Calculated density and lattice parameter a of crystals with the Heusler structure

The table below lists density and lattice parameter a for 19 crystals with the Heusler structure, all calculated with PBEsol in VASP.

| crystal | density (g/cm³) | a (Å) |
|---|---|---|
| TaGaCu2 | 11.46 | 6.026 |
| LaMg2Ag | 5.34 | 7.162 |
| VInFe2 | 9.04 | 5.886 |
| AlNi2Ag | 8.29 | 5.867 |
| VFe2Si | 7.37 | 5.560 |
| MgIr2Ge | 14.22 | 6.081 |
| ScZn2Au | 9.80 | 6.320 |
| NaHg2Bi | 10.38 | 7.401 |
| SrCdHg2 | 9.95 | 7.375 |
| Ni2AuBi | 14.09 | 6.271 |
| ZrFe2Sn | 9.15 | 6.158 |
| ScZn2Ni | 6.87 | 6.096 |
| ZrFe2C | 8.20 | 5.585 |
| LiAg2P | 7.01 | 6.218 |
| MgAlIr2 | 13.06 | 6.051 |
| LiGaPd2 | 9.04 | 5.968 |
| HfFe2C | 11.65 | 5.565 |
| NbPtRu2 | 13.68 | 6.197 |
| MnPd2As | 9.62 | 6.186 |

The density gives little guide to the lattice parameter a here. A mean lattice parameter a of 5.751 Å holds for the 5 crystals that contain iron. For the remaining crystals it is 6.373 Å.